# Calculated density and Fermi velocity of crystals of space group R-3m

The table lists the density and Fermi velocity of 12 crystals of space group R-3m, calculated with WC in SIESTA. Mean atomic mass is determined by the formula and was not computed.

| crystal | mean atomic mass (u) | density (g/cm³) | mean Fermi velocity (×10⁵ m/s) |
|---|---|---|---|
| Ti2AlC | 33.68 | 4.045 | 3.95 |
| V2AlC | 35.22 | 4.845 | 2.48 |
| Nb2AlC | 56.20 | 6.352 | 4.14 |
| ZrVC2 | 41.55 | 6.437 | 4.07 |
| Cd2NF | 64.46 | 7.485 | 2.33 |
| ZrTaSi2 | 82.09 | 7.641 | 5.10 |
| ZnNi | 62.04 | 8.872 | 4.30 |
| Hf2AlC | 98.99 | 10.066 | 5.46 |
| TaVC2 | 63.98 | 10.655 | 5.01 |
| NiPd | 82.56 | 10.713 | 2.90 |
| HfSn | 148.60 | 11.269 | 5.57 |
| AgAu | 152.42 | 14.787 | 13.78 |

AgAu has the highest Fermi velocity in the table (13.78 ×10⁵ m/s), and Cd2NF has the lowest Fermi velocity (2.33 ×10⁵ m/s). Crystals with a higher Fermi velocity tend to have a higher mean atomic mass. ZrVC2 deviates from this trend: its Fermi velocity (4.07 ×10⁵ m/s) exceeds that of Cd2NF (2.33 ×10⁵ m/s), yet its mean atomic mass (41.55 u) is lower than that of Cd2NF (64.46 u). The tendency is also broken by ZnNi relative to NiPd: Fermi velocity of 4.30 ×10⁵ m/s against 2.90 ×10⁵ m/s, but mean atomic mass of 62.04 u against 82.56 u, so the mean atomic mass of ZnNi is lower despite its higher Fermi velocity.